### Change in volume per atom, gap between filled and empty levels and maximum atomic spin moment for a set of platinum-doped crystals

The table below gives the change in volume per atom, gap between filled and empty levels and maximum atomic spin moment of 7 platinum-doped crystals, calculated with PBEsol in the unnamed code.

```
crystal  crystal structure                      defect  change in volume (%)  gap between filled and empty levels (eV)  max. spin moment of an atom (μB)
NiSnF6                 R-3  Pt-doped, cell of 32 atoms                 −2.55                                       1.0                             1.688
MgSe           zinc blende  Pt-doped, cell of 54 atoms                 −0.42                                       0.0                             0.816
ZnS               wurtzite  Pt-doped, cell of 36 atoms                  0.09                                       0.1                             0.764
BiFeO3                 R3c  Pt-doped, cell of 40 atoms                  1.00                                       0.0                             3.532
GaN               wurtzite  Pt-doped, cell of 36 atoms                  1.39                                       0.3                             1.087
Ba2CoO4               Pnma  Pt-doped, cell of 28 atoms                  1.62                                       0.0                             2.733
SiO2              P4_12_12  Pt-doped, cell of 24 atoms                  2.10                                       0.1                             0.754
```

The largest change in volume per atom belongs to Pt-doped SiO2 (2.10 %), and the smallest change in volume per atom to Pt-doped NiSnF6 (−2.55 %). I see no clear relation between the gap between filled and empty levels and the change in volume per atom in this table. The 3 crystals that contain oxygen have a mean change in volume per atom of 1.57 %, the others one of −0.37 %.